For 9 crystals of three elements, the extinction coefficient at 193 nm, median optical transition energy, onset of strong absorption and refractive index at 193 nm were calculated with TASK, using VASP 6.6.1. The results are collected in the following table. The calculations started from structures that had already been relaxed with HSE06.

| crystal | structure | extinction coefficient at 193 nm | median optical transition energy (eV) | onset of absorption above 10 per μm (eV) | refractive index at 193 nm |
|---|---|---|---|---|---|
| YAlO3 | cubic perovskite | 0.4 | 10.7 | 6.07 | 2.69 |
| PbTiO3 | P4mm | 1.0 | 7.7 | 4.19 | 2.50 |
| SiC2N4 | Pn-3m | 1.5 | 7.6 | 5.67 | 1.92 |
| Al2TeS2 | I4_1md | 1.2 | 7.6 | 4.27 | 2.93 |
| TiSnO3 | P4mm | 1.1 | 7.4 | 3.24 | 2.74 |
| CuBS2 | I-42d | 1.1 | 6.9 | 3.53 | 2.05 |
| Ga2TeS2 | I4_1md | 1.4 | 6.7 | 3.63 | 2.21 |
| CuBSe2 | I-42d | 1.4 | 6.0 | 3.08 | 2.65 |
| MgGeP2 | I-42d | 2.4 | 5.5 | 3.07 | 2.15 |

In most cases, a crystal with a higher onset of strong absorption than another also had a higher median optical transition energy. An exception was found in Ga2TeS2 and TiSnO3. Although the onset of strong absorption was higher for Ga2TeS2 (3.63 eV) than for TiSnO3 (3.24 eV), the median optical transition energy of Ga2TeS2 was lower: 6.7 eV against 7.4 eV. The values of the onset of strong absorption spanned the range between MgGeP2, with 3.07 eV, and YAlO3, with 6.07 eV.